## Crystals of two elements: Fermi velocity and density of states near the Fermi level

For 8 crystals of two elements, the Fermi velocity and density of states near the Fermi level given below were calculated at the PBE level using GPAW.

| crystal | mean Fermi velocity (×10⁵ m/s) | DOS within 0.2 eV of the Fermi level (states/eV per atom) |
|---|---|---|
| BeTe (rock salt) | 6.770 | 0.310 |
| AgBi2 (P6/mmm) | 9.098 | 0.454 |
| W3Mo (Immm) | 7.217 | 0.498 |
| ZrAu2 (I4/mmm) | 2.383 | 0.587 |
| FeN (zinc blende) | 3.587 | 0.664 |
| NbAl (WC type) | 4.776 | 0.685 |
| ZrHf3 (P-6m2) | 3.359 | 0.840 |
| Li3Ti (Cu3Au type) | 1.284 | 1.687 |

In general, the density of states near the Fermi level is lower where the Fermi velocity is higher, although the trend is not strict. The tendency does not hold for NbAl and ZrAu2. Although NbAl has a higher Fermi velocity (4.776 ×10⁵ m/s, against 2.383 ×10⁵ m/s for ZrAu2), its density of states near the Fermi level of 0.685 states/eV per atom is higher than the 0.587 states/eV per atom of ZrAu2.